Below are 18 films that contain oxygen with their electron affinity, band gap and ionisation energy. The values come from calculations with PBE+D3(BJ), run in CP2K. Before these calculations, all crystal structures had been relaxed with PBE.

```
crystal          crystal structure                    film  electron affinity (eV)  band gap (eV)  ionisation energy (eV)
MgSiO3(0001)                   R-3                  18.3 Å                    0.83            4.5                     5.3
Lu2O3(0001)                  P-3m1                  17.3 Å                    2.71            3.8                     6.5
SiO2(110)                      I-4                  12.5 Å                    4.42            3.7                     8.1
LiAlO2(11-20)                 R-3m                   5.7 Å                    2.47            3.5                     6.0
LaLuO3(100)                   Pnma                  12.0 Å                    2.13            3.1                     5.2
Mg2As2O7(110)                 C2/m                   5.2 Å                    4.71            3.0                     7.7
SnSiO4(100)                   P2_1                  13.9 Å                    5.45            2.6                     8.1
MgZnO2(11-20)                 P3m1                   6.6 Å                    3.58            2.2                     5.8
MgGeO3(001)                   C2/c                  10.3 Å                    4.74            2.0                     6.7
AlGaO3(11-20)                  R-3                   4.9 Å                    4.91            1.9                     6.9
NaSbO3(10-11)                  R-3                   9.0 Å                    4.50            1.8                     6.2
MgZn2O3(11-20)                P3m1                   8.2 Å                    4.06            1.6                     5.7
Na2Ag2TeO(100)                Cmm2                  16.3 Å                    2.67            1.6                     4.2
AlInO3(11-20)                  R3c                   5.2 Å                    5.01            1.5                     6.5
Mg2ZnO3(010)                  C2/m                   9.1 Å                    3.86            1.4                     5.3
Na6HgPb2O6(110)                  –  7 Å, Pb at the surface                    2.90            1.4                     4.3
In2O3(0001)                   R-3c                   9.8 Å                    5.17            1.3                     6.5
Cs2O(11-20)                   R-3m                  12.8 Å                    1.47            0.6                     2.0
```

At 5.45 eV, the electron affinity of SnSiO4(100) is the largest here. The electron affinity of MgSiO3(0001), 0.83 eV, is the smallest. Most pairs of crystals follow one pattern. The one with the higher ionisation energy also has the larger electron affinity. Compare SiO2(110) and In2O3(0001). The ionisation energy is higher for SiO2(110) (8.1 eV) than for In2O3(0001) (6.5 eV). The electron affinity is smaller for SiO2(110) (4.42 eV) than for In2O3(0001) (5.17 eV).